Volume per atom and density in a set of crystals of two elements

Here we look at 9 crystals of two elements. Their volume per atom and density were calculated with SCAN, using VASP 6.6.1, and are given in the table. We did not need any calculation for the mean atomic mass, because it comes straight from the formula.

| crystal | volume per atom (Å³) | density (g/cm³) | mean atomic mass (u) |
|---|---|---|---|
| TiPd (P4/mmm) | 15.14 | 8.46 | 77.14 |
| AlP (zinc blende) | 20.42 | 2.36 | 28.98 |
| CoP (P4/mmm) | 10.81 | 6.91 | 44.95 |
| CoO (WC type) | 9.23 | 6.74 | 37.47 |
| Al2Pt (antifluorite) | 16.79 | 8.21 | 83.01 |
| AlO (CsCl type) | 10.22 | 3.49 | 21.49 |
| TiTe (zinc blende) | 30.00 | 4.86 | 87.73 |
| Be3C (I4/mmm) | 6.97 | 2.33 | 9.76 |
| TiAu (WC type) | 17.64 | 11.52 | 122.42 |

The density ranges from 2.33 g/cm³ for Be3C up to 11.52 g/cm³ for TiAu. Most of the time, the crystals whose density is higher are also the ones whose mean atomic mass is higher.

One case that goes against this is TiPd compared with TiTe. With a density of 8.46 g/cm³ against 4.86 g/cm³, TiPd has the higher density, but its mean atomic mass of 77.14 u is lower than the 87.73 u of TiTe. The lower density of TiTe comes from the extra space its atoms need. Its volume per atom is 30.00 Å³, while that of TiPd is 15.14 Å³. This outweighs the heavier atoms of TiTe. We split the table into the 3 crystals that contain titanium and the others. The mean density is 8.28 g/cm³ for the first group and 5.01 g/cm³ for the second.